Table of electron mean free path at 300 K, formation energy and c-axis phonon-limited resistivity at 300 K for crystals that contain titanium

The table lists electron mean free path at 300 K, formation energy and c-axis phonon-limited resistivity at 300 K for 7 crystals that contain titanium, calculated with PBEsol in the unnamed plane-wave code.

```
crystal	electron mean free path at 300 K (nm)	formation energy (eV/atom)	c-axis phonon-limited resistivity at 300 K (μΩ cm)
TiTaRu2 (P4/mmm)	4	-0.5333	36
Ti2AlCu (P4/mmm)	5	-0.2490	43
TiTa3C4 (P4/mmm)	5	-0.7819	17
ZrTiGe (P-62m)	7	-0.8263	18
Ti2VSi2 (P4/mbm)	8	-0.7735	24
Ti2AlN (R-3m)	9	-1.2282	21
TiTaAlC (P-6m2)	11	-0.7170	32
```

Of all entries, Ti2AlCu has the highest formation energy, -0.2490 eV/atom, and Ti2AlN the lowest formation energy, -1.2282 eV/atom. Crystals with a higher c-axis phonon-limited resistivity at 300 K tend to have a higher formation energy. An exception is Ti2AlN: its c-axis phonon-limited resistivity at 300 K is higher than that of TiTa3C4 (21 μΩ cm against 17 μΩ cm), but its formation energy is lower (-1.2282 eV/atom against -0.7819 eV/atom).